Here are 9 point defects in crystals that contain selenium. For each one we give the outward shift of the neighbours, defect formation energy, maximum gap near the Fermi level and maximum shift of a host atom, calculated with PBEsol in GPAW.

```
crystal      crystal structure                                                              defect  mean outward shift of neighbours (Å)  defect formation energy (eV)  max. gap near the Fermi level (eV)  max. shift of a host atom (Å)
WSeS                         –                           S-on-Se antisite, sheet, cell of 36 atoms                                -0.005                          -0.6                               1.801                          0.046
Bi3SbTe4SeS                  –  Sb-on-Bi antisite (next to 1 Se and 5 Te), sheet, cell of 20 atoms                                -0.055                           0.2                               0.751                          0.082
Zn5Se2S3                   R3m                    Se-on-S antisite (site 2 of 3), cell of 30 atoms                                 0.086                           0.3                               1.458                          0.087
Zn3BeSeS3                 P3m1                          Zn vacancy (site 2 of 3), cell of 31 atoms                                -0.102                           3.5                               2.321                          0.127
Ge2TeSe                     Cm                   Te-on-Se antisite (site 2 of 3), cell of 36 atoms                                 0.077                           0.4                               0.206                          0.136
GaCuSe2                  I-42d                                        Ga vacancy, cell of 31 atoms                                -0.169                           2.4                               0.307                          0.172
Hf2Sn2SeS7                  Cm                                 Sn-on-Hf antisite, cell of 24 atoms                                 0.025                           3.2                               0.270                          0.208
W3SeS5                       –           W vacancy (next to 5 S and 1 Se), sheet, cell of 26 atoms                                -0.021                           6.8                               0.901                          0.373
Zn2SeS                     R3m                                        Se vacancy, cell of 27 atoms                                -0.315                           3.1                               2.090                          0.615
```

The largest maximum shift of a host atom belongs to the Se vacancy in Zn2SeS (0.615 Å). The smallest maximum shift of a host atom belongs to the S-on-Se antisite in WSeS (0.046 Å). Crystals with a larger maximum shift of a host atom tend to have a higher defect formation energy as well. The Ga vacancy in GaCuSe2 and the Zn vacancy in Zn3BeSeS3 break the pattern. The Ga vacancy in GaCuSe2 has the larger maximum shift of a host atom, at 0.172 Å against 0.127 Å. Its defect formation energy, 2.4 eV, is lower than the 3.5 eV of the Zn vacancy in Zn3BeSeS3. All defects here are neutral, and their energies refer to atoms exchanged with the pure elements.